### Mean nearest-neighbour distance and bulk modulus of crystals that contain silicon

The table below lists the mean nearest-neighbour distance and bulk modulus of 9 crystals that contain silicon, which I calculated with PET-OMat-S+D3(BJ) in UPET.

<table>
<tr><th>crystal</th><th>mean nearest-neighbour distance (Å)</th><th>bulk modulus (GPa)</th></tr>
<tr><td>Mg2SiPbP4 (I-4)</td><td>2.36</td><td>64.81</td></tr>
<tr><td>CdCu2SiTe4 (Aem2)</td><td>2.58</td><td>53.93</td></tr>
<tr><td>Si2GeSn3C4 (P1)</td><td>2.04</td><td>129.86</td></tr>
<tr><td>SiGeP2 (Cm)</td><td>2.30</td><td>28.98</td></tr>
<tr><td>MgZnSi2As4 (I-4)</td><td>2.40</td><td>68.77</td></tr>
<tr><td>SiGe5N8 (I-4)</td><td>1.81</td><td>200.39</td></tr>
<tr><td>VCoSi (half-Heusler)</td><td>2.32</td><td>192.36</td></tr>
<tr><td>TiSiC2 (P6_3mc)</td><td>1.91</td><td>185.11</td></tr>
<tr><td>Ge2SiN4 (P2_1/m)</td><td>1.78</td><td>196.44</td></tr>
</table>

Crystals with a higher bulk modulus mostly had a smaller mean nearest-neighbour distance. One exception was MgZnSi2As4: its bulk modulus was higher than that of SiGeP2 (68.77 GPa against 28.98 GPa), yet its mean nearest-neighbour distance was larger (2.40 Å against 2.30 Å). SiGe5N8 had the highest bulk modulus in the table (200.39 GPa), and SiGeP2 had the lowest bulk modulus (28.98 GPa).

Whether all of these crystals can be made was not something the calculations could show, and a few exist only on paper.